We calculated the formation energy and lattice parameter a of 10 crystals with the Heusler structure with PBEsol, using VASP 6.6.1, and collected the results in this table. Unlike the other columns, the mean atomic mass is simply worked out from each formula.

| crystal | formation energy (eV/atom) | a (Å) | mean atomic mass (u) |
|---|---|---|---|
| BeAlCo2 | -0.438 | 5.42 | 38.5 |
| TiFeCo2 | -0.219 | 5.73 | 55.4 |
| MnGaFe2 | -0.137 | 3.97 | 59.1 |
| ZrTiNi2 | -0.338 | 6.15 | 64.1 |
| ScTaRu2 | -0.589 | 6.29 | 107.0 |
| AuPd2Ge | -0.245 | 6.27 | 120.6 |
| Ni2AuPb | 0.104 | 6.21 | 130.4 |
| Ni2AuBi | 0.094 | 6.27 | 130.8 |
| NiPt2Ru | 0.264 | 6.05 | 137.5 |
| PrCdHg2 | -0.449 | 7.20 | 163.6 |

The largest lattice parameter a in the table belongs to PrCdHg2, at 7.20 Å, and the smallest lattice parameter a belongs to MnGaFe2, at 3.97 Å. On the whole, a larger lattice parameter a goes along with a higher mean atomic mass in this table. ScTaRu2 doesn't follow this tendency: its lattice parameter a is larger than that of NiPt2Ru (6.29 Å against 6.05 Å), yet its mean atomic mass is lower (107.0 u against 137.5 u). ZrTiNi2 and NiPt2Ru have nearly the same lattice parameter a (6.15 Å and 6.05 Å), but clearly different values of mean atomic mass: 64.1 u and 137.5 u.